**Calculated maximum zone-centre phonon frequency without LO shift and band gap for crystals of space group Cm**

Here we report the maximum zone-centre phonon frequency without LO shift and band gap for 12 crystals of space group Cm, all calculated with PBE using VASP.

| crystal | max. phonon at Γ, no LO shift (cm⁻¹) | band gap (eV) |
|---|---|---|
| CuAg2TeS3Br | 327 | 0.89 |
| Al2NiCu | 356 | 0.00 |
| CuAg2TeS3Cl | 333 | 1.01 |
| Nb2AsP | 377 | 0.00 |
| Sc2AlInN4 | 633 | 1.31 |
| Sb4Te5Se | 170 | 0.27 |
| AlGa3Bi2As2 | 319 | 0.00 |
| NbVAs4 | 314 | 0.00 |
| BiSbTe2Se | 169 | 0.37 |
| MgMnO2 | 533 | 0.37 |
| CuAg2TeS3I | 314 | 0.73 |
| Al3In2As4N | 645 | 0.00 |

The band gap and the maximum zone-centre phonon frequency without LO shift show no clear relation in this table. The maximum zone-centre phonon frequency without LO shift declines at each step of the series CuAg2TeS3Cl 333 cm⁻¹, CuAg2TeS3Br 327 cm⁻¹, CuAg2TeS3I 314 cm⁻¹, in which one element descends its group.